**Estimated Vickers hardness, elastic constant C12 and mean nearest-neighbour distance of crystals of space group R3m that contain germanium**

The table below lists the estimated Vickers hardness, elastic constant C12 and mean nearest-neighbour distance of 10 crystals of space group R3m that contain germanium, all calculated with PET-OMat-S in UPET.

| crystal | estimated Vickers hardness (GPa) | C12 (GPa) | mean nearest-neighbour distance (Å) |
|---|---|---|---|
| Si9Ge | 8.90 | 46 | 2.37 |
| Ge5Sn2C | 5.59 | 34 | 2.38 |
| Si4Ge7Sn3 | 5.44 | 31 | 2.48 |
| Si4Ge4SnC | 5.44 | 48 | 2.30 |
| Si2Ge2Sn | 6.08 | 32 | 2.47 |
| Si7Ge3 | 8.56 | 41 | 2.39 |
| Si3Ge4Sn3 | 5.29 | 30 | 2.53 |
| Si5Ge3Sn3C5 | 9.47 | 57 | 2.09 |
| Si4GeC5 | 26.22 | 95 | 1.90 |
| Si4Ge5Sn | 6.59 | 33 | 2.44 |

In terms of mean nearest-neighbour distance, the table spans from Si4GeC5, at 1.90 Å, up to Si3Ge4Sn3, at 2.53 Å. Crystals with a larger mean nearest-neighbour distance tend to have a lower elastic constant C12. Not every pair follows this pattern. Although Si7Ge3 has a larger mean nearest-neighbour distance than Ge5Sn2C, 2.39 Å versus 2.38 Å, its elastic constant C12 of 41 GPa is higher than that of Ge5Sn2C, which is 34 GPa.